Below you find the volume per atom and density of 9 crystals that contain nitrogen. None of these values were measured. They were calculated with PBE in VASP. The mean atomic mass was not computed by the program. It is simply worked out from the formula.

| crystal | structure | mean atomic mass (u) | volume per atom (Å³) | density (g/cm³) |
|---|---|---|---|---|
| LiSiNO | Pca2_1 | 16 | 10.0 | 2.688 |
| YSc4Al2N7 | I4mm | 30 | 11.4 | 4.386 |
| Cr2MoN3 | P-62m | 40 | 8.8 | 7.599 |
| HfSi2CN2 | P3m1 | 46 | 11.2 | 6.781 |
| AlGaIn2N4 | I-4 | 48 | 13.4 | 5.922 |
| Mn3SnN | P-4m2 | 60 | 12.2 | 8.097 |
| AlInSbN | P3m1 | 69 | 22.3 | 5.179 |
| In4AsN3 | Amm2 | 72 | 19.1 | 6.269 |
| InSn2N | P6_3/mmc | 92 | 21.5 | 7.074 |

Now compare the volume per atom with the mean atomic mass. Crystals with a larger volume per atom mostly have a higher mean atomic mass as well. This is a tendency, not a strict rule. Take LiSiNO and Cr2MoN3 as a counterexample. Their volume per atom values are 10.0 Å³ and 8.8 Å³. Their mean atomic mass values are 16 u and 40 u. So LiSiNO has the larger volume per atom, but its mean atomic mass is lower. Which crystal has the largest volume per atom? The answer is AlInSbN, with 22.3 Å³. The smallest volume per atom is found for Cr2MoN3, with 8.8 Å³.